The density, density of states near the Fermi level and mean nearest-neighbour distance in the following table were computed in the unnamed plane-wave code with PBEsol, for 10 crystals of space group Immm that contain boron.

| crystal | density (g/cm³) | DOS within 0.2 eV of the Fermi level (states/eV per atom) | mean nearest-neighbour distance (Å) |
|---|---|---|---|
| Fe2MoB4 | 7.363 | 0.527 | 1.930 |
| CoW2B2 | 14.761 | 0.472 | 2.091 |
| LaCr2B6 | 6.062 | 0.435 | 1.974 |
| YCr2B6 | 5.307 | 0.422 | 1.926 |
| ThCr2B6 | 7.973 | 0.350 | 1.947 |
| PdW2B2 | 14.720 | 0.313 | 2.069 |
| NiW2B2 | 14.650 | 0.306 | 2.085 |
| CrB4 | 4.346 | 0.101 | 1.795 |
| MoB4 | 5.517 | 0.082 | 1.859 |
| WB4 | 8.923 | 0.079 | 1.871 |

The mean nearest-neighbour distance ranges from 1.795 Å for CrB4 to 2.091 Å for CoW2B2. On the whole, the mean nearest-neighbour distance tends to be larger where the density is higher. This does not hold for WB4 and LaCr2B6. Although WB4 has a higher density, 8.923 g/cm³ against 6.062 g/cm³, its mean nearest-neighbour distance of 1.871 Å is smaller than the 1.974 Å of LaCr2B6. The mean nearest-neighbour distance rises steadily along the series CrB4 1.795 Å, MoB4 1.859 Å, WB4 1.871 Å, in which one element descends its group of the periodic table.